# Table of outward shift of the neighbours, maximum shift of a host atom and defect formation energy: point defects in crystals that contain zirconium

This table collects 8 point defects in crystals that contain zirconium. Their outward shift of the neighbours, maximum shift of a host atom and defect formation energy were calculated with UPET at the PET-MAD-S 1.6 level.

```
crystal    crystal structure                                              defect  mean outward shift of neighbours (Å)  max. shift of a host atom (Å)  defect formation energy (eV)
ZrHfC2                  R-3m                        Zr vacancy, cell of 27 atoms                                  0.11                          0.106                           9.0
ZrHfN2                 P-6m2                        Zr vacancy, cell of 35 atoms                                  0.10                          0.105                           4.0
Zr2Ge2PCl               P4mm                 Cl-on-Ge antisite, cell of 24 atoms                                  0.08                          0.142                           1.0
Zr4CN3                 Pm-3m  Zr vacancy (next to 2 C and 4 N), cell of 31 atoms                                  0.08                          0.080                           4.5
Zr4Hf3Sn                Pmm2   Zr-on-Hf antisite (site 3 of 3), cell of 32 atoms                                  0.00                          0.009                           0.0
ZrCu5                  F-43m         Cu vacancy (16-fold site), cell of 23 atoms                                  0.00                          0.021                           1.6
ZrTi2Ga4              I4/mmm                        Ga vacancy, cell of 27 atoms                                 -0.05                          0.087                           2.4
ZrAs                P6_3/mmc                        Zr vacancy, cell of 31 atoms                                 -0.09                          0.135                          -0.1
```

Crystals with a higher defect formation energy tend to have a larger outward shift of the neighbours as well, though not in every case. An example that goes the other way: the defect formation energy of the Ga vacancy in ZrTi2Ga4 (2.4 eV) is higher than that of the Cl-on-Ge antisite in Zr2Ge2PCl (1.0 eV), and still the Ga vacancy in ZrTi2Ga4 has a smaller outward shift of the neighbours, -0.05 Å compared with 0.08 Å. At the upper end of the outward shift of the neighbours range is the Zr vacancy in ZrHfC2, with 0.11 Å. At the lower end is the Zr vacancy in ZrAs, with -0.09 Å. Of the crystals in the table, 3 contain hafnium. Their mean outward shift of the neighbours is 0.07 Å, while the rest average 0.00 Å.

The defects are neutral, and their energies are for atoms exchanged with the pure elements.